The table below collects the density of states near the Fermi level, distance to the site's neighbours and substitution energy of 6 point defects in crystals that contain scandium, all of them calculated with PBE in VASP 6.6.1.

```
crystal   crystal structure                      defect  DOS within 0.4 eV of the Fermi level (states/eV per atom)  mean distance to neighbours (Å)  substitution energy (eV)
Sc2Nb2BC                 Cm   P-doped, cell of 24 atoms                                                      0.617                           2.4639                    -0.644
ScTaMo4               F-43m  Hf-doped, cell of 24 atoms                                                      0.578                           3.1451                    -0.389
ScAlAs2                R-3m  Zn-doped, cell of 28 atoms                                                      0.224                           2.7162                     0.662
YSc5N6                P-3m1  Al-doped, cell of 36 atoms                                                      0.031                           2.2016                     2.406
ScZr3N4               Pm-3m   B-doped, cell of 32 atoms                                                      0.279                           2.3048                     2.769
ScN               rock salt   W-doped, cell of 32 atoms                                                      0.173                           2.1547                     2.773
```

Of the crystals listed, Hf-doped ScTaMo4 has the largest distance to the site's neighbours, 3.1451 Å, and W-doped ScN the smallest, at 2.1547 Å. The distance to the site's neighbours and the substitution energy tend to run in opposite directions: where the distance to the site's neighbours is larger, the substitution energy is mostly lower.

The tendency does not hold everywhere. Compared with P-doped Sc2Nb2BC, Hf-doped ScTaMo4 has the larger distance to the site's neighbours (3.1451 Å against 2.4639 Å) but a substitution energy that is higher, -0.389 eV against -0.644 eV. The 3 crystals that contain nitrogen have a mean distance to the site's neighbours of 2.2204 Å, whereas the others average 2.7751 Å. The defect energies assume neutral defects and atoms exchanged with the pure elements.